# Point defects in crystals that contain scandium, calculated substitution energy, change in volume per atom and distance to the site's neighbours

The substitution energy, change in volume per atom and distance to the site's neighbours below were calculated for 12 point defects in crystals that contain scandium with r2SCAN, using VASP 6.6.1.

```
crystal   crystal structure                      defect  substitution energy (eV)  change in volume (%)  mean distance to neighbours (Å)
YSc2InN4               Pmmm  Ge-doped, cell of 32 atoms                       1.4                  −2.0                            2.165
Sc2C              CdI2 type  Ta-doped, cell of 27 atoms                       0.3                  −1.9                            2.098
ScB2                 P6/mmm   C-doped, cell of 24 atoms                       0.5                  −1.5                            1.772
Sc4C3                 I-43d  Ag-doped, cell of 28 atoms                       4.2                  −0.6                            2.277
YSc3AlN5                 Cm   O-doped, cell of 30 atoms                      −3.0                  −0.5                            2.323
Sc2Al              P6_3/mmc  Ga-doped, cell of 36 atoms                      −0.5                  −0.3                            3.084
ScOs2              P6_3/mmc  Mg-doped, cell of 36 atoms                       1.5                  −0.2                            3.062
ScAuSi                P-6m2  Ag-doped, cell of 24 atoms                       1.0                   0.1                            2.514
YScAl4N6                 Cm   C-doped, cell of 36 atoms                       4.5                   0.9                            2.030
ScGaN2                 P3m1  Sn-doped, cell of 36 atoms                       2.3                   2.2                            2.148
Sc3AlN4              I4/mmm  Pb-doped, cell of 32 atoms                       5.4                   4.1                            2.395
ScAl5N6                C2/m   S-doped, cell of 36 atoms                       5.4                   4.3                            2.275
```

The change in volume per atom is mostly larger where the substitution energy is higher. Compare Ge-doped YSc2InN4 with O-doped YSc3AlN5. With 1.4 eV, Ge-doped YSc2InN4 has the higher substitution energy (against −3.0 eV), yet its change in volume per atom of −2.0 % is smaller than the −0.5 % of O-doped YSc3AlN5. Defect energies are for neutral defects, with atoms exchanged with the pure elements.